# Calculated density of states near the Fermi level, mean nearest-neighbour distance and formation energy of crystals that contain hafnium

The table lists the density of states near the Fermi level, mean nearest-neighbour distance and formation energy of 9 crystals that contain hafnium, calculated with r2SCAN in VASP. Values of mean atomic mass follow from each formula and are not outputs of the calculations.

| crystal | structure | DOS within 0.2 eV of the Fermi level (states/eV per atom) | mean nearest-neighbour distance (Å) | mean atomic mass (u) | formation energy (eV/atom) |
|---|---|---|---|---|---|
| Sc3Hf | P-6m2 | 1.7 | 3.1691 | 78 | 0.0146 |
| Hf3Pt4 | I4/mmm | 0.6 | 2.7274 | 188 | -1.0612 |
| HfAlWC | P-6m2 | 0.5 | 2.3443 | 100 | -0.4254 |
| Hf2Ru3N5 | I4/mmm | 0.4 | 2.1429 | 73 | -0.5169 |
| ZrHf2NbN4 | P-6m2 | 0.4 | 2.2351 | 75 | -1.7731 |
| HfMo3N4 | P-3m1 | 0.4 | 2.1951 | 65 | -0.7544 |
| Hf2Ti3C2N3 | Imm2 | 0.3 | 2.1678 | 57 | -1.6298 |
| ZrHf2CN2 | P-3m1 | 0.3 | 2.2867 | 81 | -1.7628 |
| HfTa2C3 | P-3m1 | 0.2 | 2.2495 | 96 | -0.9075 |

Crystals with a higher mean atomic mass mostly have a larger mean nearest-neighbour distance as well, though not without exception. HfAlWC has a higher mean atomic mass than Sc3Hf (100 u against 78 u), yet its mean nearest-neighbour distance is smaller: 2.3443 Å against 3.1691 Å. Of all entries, Sc3Hf has the largest mean nearest-neighbour distance, 3.1691 Å, and Hf2Ru3N5 the smallest, 2.1429 Å.